In this exercise we work with 8 crystals of space group P-3m1 that contain nitrogen, whose c-axis product of resistivity and mean free path, electron mean free path at 300 K, lattice parameter a and basal-plane Drude plasma energy were computed at the PBEsol level in the unnamed code.

| crystal | c-axis product of resistivity and mean free path (×10⁻¹⁶ Ω m²) | electron mean free path at 300 K (nm) | a (Å) | basal-plane Drude plasma energy (eV) |
|---|---|---|---|---|
| Hf2TiC2N | 25.32 | 14.1 | 3.18 | 5.670 |
| Zr3C2N | 22.75 | 14.0 | 3.28 | 5.562 |
| ZrHf2CN2 | 9.46 | 7.1 | 3.22 | 7.434 |
| Hf2TiN3 | 8.55 | 4.7 | 3.13 | 7.314 |
| Hf2CN | 8.04 | 6.4 | 3.17 | 3.803 |
| Hf3C2N | 22.97 | 16.4 | 3.24 | 5.910 |
| Ti3C2N | 16.80 | 11.1 | 3.01 | 5.422 |
| TiTaN2 | 14.57 | 4.3 | 2.90 | 5.426 |

The electron mean free path at 300 K ranges from 4.3 nm for TiTaN2 up to 16.4 nm for Hf3C2N. As a rule, though not without exceptions, a longer electron mean free path at 300 K goes together with a larger c-axis product of resistivity and mean free path in this table. Against the tendency, Hf2CN combines a longer electron mean free path at 300 K than TiTaN2 (6.4 nm against 4.3 nm) with a c-axis product of resistivity and mean free path that is smaller (8.04 ×10⁻¹⁶ Ω m² against 14.57 ×10⁻¹⁶ Ω m²).